Table: density, volume per atom and formation energy for crystals that contain copper

The table below gives the density, volume per atom and formation energy of 10 crystals that contain copper, all calculated with PBEsol in VASP.

```
crystal                    density (g/cm³)  volume per atom (Å³)  formation energy (eV/atom)
LuCuO3 (cubic perovskite)             9.26                  10.3                       −1.80
Al4Ni3Cu3Ag2 (P3m1)                   7.39                  12.9                       −0.25
NaCu4S3 (P4/mmm)                      4.92                  15.8                       −0.39
CsRbCu2O4 (Amm2)                      4.14                  20.5                       −1.05
MnAlCdCu (P4mm)                       7.51                  14.3                       −0.03
Mn2CuAsSe4 (Cm)                       5.20                  22.5                       −0.15
Ni2CuRu2 (C2/m)                      10.70                  11.9                        0.14
In2Ni4CuAg (Pm)                       9.78                  13.5                       −0.04
Ni6CuAu5 (Pmm2)                      12.93                  15.0                        0.25
CuMoN2 (P6_3/mmc)                     8.17                   9.5                       −0.09
```

- Ni6CuAu5 has the highest density in the table (12.93 g/cm³). The lowest density belongs to CsRbCu2O4 (4.14 g/cm³).
- There is a tendency for the density to be higher in crystals whose formation energy is higher.
- Not every pair follows the tendency. Mn2CuAsSe4 has a higher formation energy than LuCuO3 (−0.15 eV/atom against −1.80 eV/atom), yet its density of 5.20 g/cm³ is lower than the 9.26 g/cm³ of LuCuO3.
- The mean density is 10.20 g/cm³ for the 4 crystals that contain nickel and 6.53 g/cm³ for the remainder.